The table holds calculated band gap, electron affinity and ionisation energy of 11 films that contain sulfur. Method: LDA. Program: GPAW 26.7.0. The crystal structures were relaxed beforehand with PBE, a different method.

```
crystal,crystal structure,film,band gap (eV),electron affinity (eV),ionisation energy (eV)
CdHg2S3(11-20),P3m1,4.2 Å,1.5,4.444,5.95
GeSnTeS(11-20),R3m,4.2 Å,1.0,4.071,5.06
Pb5TeS4(100),C2/m,12.4 Å,0.7,4.134,4.85
ZnS(10-10),–,"10 Å, S at the surface",2.0,4.192,6.23
CdHgSeS(11-20),R3m,8.6 Å,0.9,5.003,5.90
Zn2CdSe2S(010),Cm,4.1 Å,2.4,3.764,6.13
Be3Se2S(11-20),–,"11 Å, S at the surface",4.3,1.839,6.10
SnPb2SeS2(11-20),P3m1,4.3 Å,1.3,3.577,4.91
PbS(001),rock salt,12.0 Å,1.2,3.614,4.80
ZnHg2SeS2(11-20),P3m1,6.2 Å,1.1,4.839,5.92
Pb5Se3S2(110),C2/m,4.1 Å,0.6,4.005,4.63
```

ZnS(10-10) has the highest ionisation energy in the table, 6.23 eV. The lowest ionisation energy belongs to Pb5Se3S2(110), with 4.63 eV. Where the band gap is larger, the ionisation energy is mostly higher too. PbS(001) and CdHgSeS(11-20) break the trend. The band gap is larger for PbS(001) (1.2 eV) than for CdHgSeS(11-20) (0.9 eV). The ionisation energy is lower for PbS(001) (4.80 eV) than for CdHgSeS(11-20) (5.90 eV). A further exception follows. Be3Se2S(11-20) has a larger band gap than ZnS(10-10) (4.3 eV against 2.0 eV). Its ionisation energy is lower (6.10 eV against 6.23 eV). Split the table by whether the crystals contain lead. The 4 that do have a mean ionisation energy of 4.80 eV. The others have a mean of 5.90 eV.